## Films with (110) faces compared by work function and density of states near the Fermi level

Here we look at 10 films with (110) faces. For each one, the table gives the work function and density of states near the Fermi level, calculated with PBE using SIESTA. A different method, PBEsol, was used earlier to relax the crystal structures.

```
crystal        crystal structure                     film  work function (eV)  DOS within 0.2 eV of the Fermi level (states/eV per atom)
Rh(110)                      fcc                    8.0 Å                 4.2                                                       1.63
CoPt(110)                 P4/mmm                    5.6 Å                 5.0                                                       1.62
SrAg2(110)                  Imma                   10.1 Å                 2.6                                                       0.45
TaNbRu2(110)              P4/mmm                    8.5 Å                 4.3                                                       0.98
Hf(110)                      fcc                    4.7 Å                 2.9                                                       1.39
Al2Ni3Pt(110)                  –  12 Å, Pt at the surface                 5.0                                                       0.61
Nb(110)                      bcc                   18.5 Å                 4.1                                                       1.37
AlNi(110)              CsCl type                   12.2 Å                 4.6                                                       0.45
Ga2RhRu(110)             Heusler                    8.5 Å                 4.5                                                       0.58
LiPd2Bi(110)             Heusler                    4.6 Å                 3.5                                                       0.41
```

For this set of crystals, there is no clear link between the density of states near the Fermi level and the work function.